Computed elastic constant C33, transverse speed of sound, shear modulus and elastic constant C12 for crystals of space group P-3m1

All entries in the table come from MACE-MPA-0 calculations in MACE and give the elastic constant C33, transverse speed of sound, shear modulus and elastic constant C12 of 13 crystals of space group P-3m1.

```
crystal     C33 (GPa)  transverse speed of sound (km/s)  shear modulus (GPa)  C12 (GPa)
Ti2NbN3           365                              4.74                143.9        165
Sc5GaN6           422                              5.40                136.9        109
Li2HfN2           257                              4.16                127.0         60
MnFe2Ni9          381                              3.44                100.9        139
Ba3Zr2HfO9        260                              3.66                 89.1         91
Fe3Co2Ni          378                              3.09                 77.8        134
YGa2InO6          235                              3.43                 69.2        120
SrCaO2            248                              3.39                 47.8         76
In3Rh2            187                              2.20                 44.3         68
Zr2CN4            187                              2.91                 39.2        115
Sn6SeS5            72                              1.99                 20.5         37
BaSrMg4Bi4         49                              1.89                 20.3         22
PdPtTe2           148                              1.33                 18.1        100
```

- Of all entries, Sc5GaN6 has the highest elastic constant C33, at 422 GPa, and BaSrMg4Bi4 the lowest elastic constant C33, at 49 GPa.
- A higher elastic constant C33 mostly goes with a higher shear modulus, though not in every case.
- Fe3Co2Ni runs against this trend: its elastic constant C33 is higher than that of Li2HfN2 (378 GPa against 257 GPa), yet its shear modulus is lower (77.8 GPa against 127.0 GPa).

The calculations say nothing about whether every one of these crystals can be made. Some are purely hypothetical.